Listed are 8 selenium vacancies with their maximum gap near the Fermi level, defect formation energy and outward shift of the neighbours, as calculated with r2SCAN+D3(BJ) in the unnamed plane-wave code.

```
crystal       crystal structure                                      defect  max. gap near the Fermi level (eV)  defect formation energy (eV)  mean outward shift of neighbours (Å)
Hf3Se5S                      Cm  Se vacancy (site 1 of 5), cell of 26 atoms                               1.356                          4.01                                 0.298
Bi2Sb2Te3Se3                R3m  Se vacancy (site 2 of 3), cell of 29 atoms                               0.381                          2.19                                -0.112
Hf5Se9S                    P3m1  Se vacancy (site 3 of 9), cell of 44 atoms                               0.516                          4.14                                 0.324
Sb6Te4Se4S                   Cm  Se vacancy (3-fold site), cell of 29 atoms                               0.631                          1.52                                -0.191
Zr2Hf3Se7S3                P3m1  Se vacancy (site 2 of 7), cell of 44 atoms                               0.345                          3.56                                 0.303
Se                       P3_121                Se vacancy, cell of 26 atoms                               0.436                          1.43                                -0.340
Mo4Se5S3                     Cm  Se vacancy (site 2 of 5), cell of 23 atoms                               0.335                          2.99                                -0.046
Bi2TeSe2                   R-3m                Se vacancy, cell of 34 atoms                               0.540                          1.91                                -0.111
```

Where the outward shift of the neighbours is larger, the defect formation energy is mostly higher as well. Against this tendency, the Se vacancy in Zr2Hf3Se7S3 has a larger outward shift of the neighbours than the Se vacancy in Hf3Se5S (0.303 Å against 0.298 Å) and still a lower defect formation energy (3.56 eV against 4.01 eV). Separating the 3 crystals that contain hafnium gives a mean defect formation energy of 3.90 eV for them and 2.01 eV for the rest.

Only neutral defects are considered. Atoms are exchanged with the pure elements.